**Crystals that contain lithium: computed band gap, density and mean nearest-neighbour distance**

The table lists the band gap, density and mean nearest-neighbour distance of 8 crystals that contain lithium, which we calculate with vdW-DF-C09 in SIESTA. We compute the mean atomic mass from the formula rather than from the simulations.

```
crystal	structure	band gap (eV)	density (g/cm³)	mean atomic mass (u)	mean nearest-neighbour distance (Å)
LiSbS2	P4/mmm	0.00	3.98	48.2	2.65
Li2InAg	F-43m	0.00	5.70	59.1	2.82
LiBi	P4/mmm	0.00	7.57	108.0	3.17
LiGaGe	half-Heusler	0.00	4.57	49.8	2.60
LiNbO3	cubic perovskite	1.54	4.01	29.6	2.13
LiGaO2	P6_3/mmc	2.57	4.07	27.2	1.85
LiSiNO	Pca2_1	5.39	2.72	16.3	1.73
LiCl	rock salt	6.50	2.12	21.2	2.55
```

The mean atomic mass and the band gap tend to run in opposite directions: where the mean atomic mass is higher, the band gap is usually smaller. A case that does not fit is the comparison of LiCl (mean atomic mass 21.2 u, band gap 6.50 eV) with LiSiNO (mean atomic mass 16.3 u, band gap 5.39 eV), where the higher mean atomic mass is accompanied by a larger band gap.